Scope: 9 gold-doped crystals. Quantities: distance to the site's neighbours, maximum atomic spin moment and change in volume per atom. All were calculated with PBE in Quantum ESPRESSO.

| crystal | crystal structure | defect | mean distance to neighbours (Å) | max. spin moment of an atom (μB) | change in volume (%) |
|---|---|---|---|---|---|
| MgSn2O3 | P2_1/m | Au-doped, cell of 24 atoms | 2.1623 | 0.412 | 2.193 |
| ZnBeO2 | I-42d | Au-doped, cell of 40 atoms | 2.1942 | 0.345 | 1.613 |
| ZrTiPb2O6 | I4mm | Au-doped, cell of 40 atoms | 2.2013 | 0.338 | −1.646 |
| In2CdO4 | spinel | Au-doped, cell of 28 atoms | 2.2551 | 0.388 | 0.417 |
| KNiF3 | cubic perovskite | Au-doped, cell of 30 atoms | 2.2990 | 1.533 | 4.901 |
| NiO | R-3m | Au-doped, −3% biaxial strain in the (0001) plane, cell of 28 atoms | 2.3393 | 1.313 | 2.943 |
| FeRu2Si | Heusler | Au-doped, cell of 32 atoms | 2.6500 | 3.083 | 1.415 |
| MnZn | CsCl type | Au-doped, cell of 32 atoms | 2.6842 | 3.359 | 1.228 |
| MnSe | NiAs type | Au-doped, cell of 36 atoms | 2.7723 | 4.063 | 0.877 |

In most cases, a larger distance to the site's neighbours goes with a larger maximum atomic spin moment. Compare Au-doped ZrTiPb2O6 and Au-doped MgSn2O3. Distance to the site's neighbours: 2.2013 Å and 2.1623 Å. Maximum atomic spin moment: 0.338 μB and 0.412 μB. So Au-doped ZrTiPb2O6 has the larger distance to the site's neighbours but the smaller maximum atomic spin moment. The distance to the site's neighbours ranges from 2.1623 Å for Au-doped MgSn2O3 to 2.7723 Å for Au-doped MnSe.